Each of the 9 crystals that contain nickel in the table was calculated with SevenNet-0 using SevenNet, and the columns give their bulk modulus, elastic constant C44 and longitudinal speed of sound.

| crystal | structure | bulk modulus (GPa) | C44 (GPa) | longitudinal speed of sound (km/s) |
|---|---|---|---|---|
| TaNiSi | half-Heusler | 159.0 | 19.11 | 4.467 |
| CoNiAsP | P-3m1 | 167.0 | 37.67 | 5.430 |
| Ni2Mo | P6_3/mmc | 240.8 | 49.41 | 5.841 |
| Al4Ni2RhRu | R-3m | 180.3 | 32.05 | 5.767 |
| Ni3SO6 | R3 | 173.8 | 64.14 | 6.951 |
| Nb3Ni | Pm-3n | 181.4 | 32.51 | 5.293 |
| ZnInNiSn | P3m1 | 75.5 | 22.56 | 3.616 |
| NiPt | P4/mmm | 237.7 | 98.21 | 4.594 |
| LiNi6P4 | P-6m2 | 173.8 | 32.14 | 5.992 |

The bulk modulus and the elastic constant C44 go roughly hand in hand: a higher bulk modulus usually comes with a higher elastic constant C44. An exception is found in Al4Ni2RhRu and CoNiAsP, where the crystal with the higher bulk modulus, Al4Ni2RhRu (180.3 GPa against 167.0 GPa), has the lower elastic constant C44, 32.05 GPa against 37.67 GPa. One more exception involves Nb3Ni and Ni3SO6. If we compare the two, the bulk modulus of Nb3Ni is higher, 181.4 GPa against 173.8 GPa. Its elastic constant C44, however, is lower: 32.51 GPa for Nb3Ni and 64.14 GPa for Ni3SO6. Of the crystals listed, Ni2Mo has the highest bulk modulus, 240.8 GPa, and ZnInNiSn the lowest, 75.5 GPa. With 240.8 GPa and 237.7 GPa, Ni2Mo and NiPt are close in bulk modulus, yet their elastic constant C44 is 49.41 GPa and 98.21 GPa respectively.